**Band gap, maximum zone-centre phonon frequency without LO shift, minimum optical phonon frequency and mean nearest-neighbour distance for crystals of space group P2/c**

Below are 8 crystals of space group P2/c with their band gap, maximum zone-centre phonon frequency without LO shift, minimum optical phonon frequency and mean nearest-neighbour distance. All values come from PBEsol calculations run in VASP.

| crystal | band gap (eV) | max. phonon at Γ, no LO shift (cm⁻¹) | min. optical phonon at Γ (cm⁻¹) | mean nearest-neighbour distance (Å) |
|---|---|---|---|---|
| HfTiSi4 | 0.000 | 408.4 | 96.4 | 2.5550 |
| ZnOsO4 | 0.000 | 802.1 | 115.0 | 1.9032 |
| YTaSe4 | 0.464 | 263.8 | 42.7 | 2.5664 |
| YTaS4 | 0.923 | 427.1 | 75.6 | 2.4362 |
| NbInO4 | 3.220 | 790.9 | 115.9 | 1.9544 |
| ScNbO4 | 3.529 | 808.0 | 137.4 | 1.9401 |
| YTaO4 | 3.969 | 802.7 | 119.7 | 1.9781 |
| ScTaO4 | 4.075 | 818.4 | 113.9 | 1.9554 |

The series YTaO4 3.969 eV, YTaS4 0.923 eV, YTaSe4 0.464 eV shows the band gap decreasing with each heavier element of the group. There is a general tendency for the band gap to be larger in crystals where the maximum zone-centre phonon frequency without LO shift is higher.

The tendency does not hold for ZnOsO4 and YTaS4. With a maximum zone-centre phonon frequency without LO shift of 802.1 cm⁻¹ against 427.1 cm⁻¹, ZnOsO4 still has a band gap of 0.000 eV, which is smaller than the 0.923 eV of YTaS4. Crystals that contain oxygen (5 of them) average 2.959 eV in band gap, compared with 0.462 eV for the remaining entries. With a maximum zone-centre phonon frequency without LO shift of 802.1 cm⁻¹ for ZnOsO4 and 802.7 cm⁻¹ for YTaO4, the two are close in maximum zone-centre phonon frequency without LO shift, yet their band gaps differ clearly: 0.000 eV against 3.969 eV.